Each of the 7 single layers in the table has its band gap, electron affinity and in-plane Young's modulus from a calculation with r2SCAN, run in VASP.

```
crystal  band gap (eV)  electron affinity (eV)  in-plane Young's modulus (N/m)
Bi2Se3            1.20                    5.03                           65.73
TiS3              0.55                    5.02                           96.22
As                1.96                    3.74                           58.97
PbTe              1.55                    3.15                           45.43
Tl2S              1.69                    3.08                           14.89
PbS               2.11                    2.53                           52.59
Cs2Se             1.81                    0.62                            7.97
```

As a rule, though not without exceptions, a larger band gap goes with a smaller electron affinity in this table. As and Tl2S go against the tendency. With 1.96 eV against 1.69 eV, the band gap of As is larger, while its electron affinity, 3.74 eV, is larger than that of Tl2S, 3.08 eV. Of all entries, PbS shows the largest band gap and TiS3 the smallest band gap.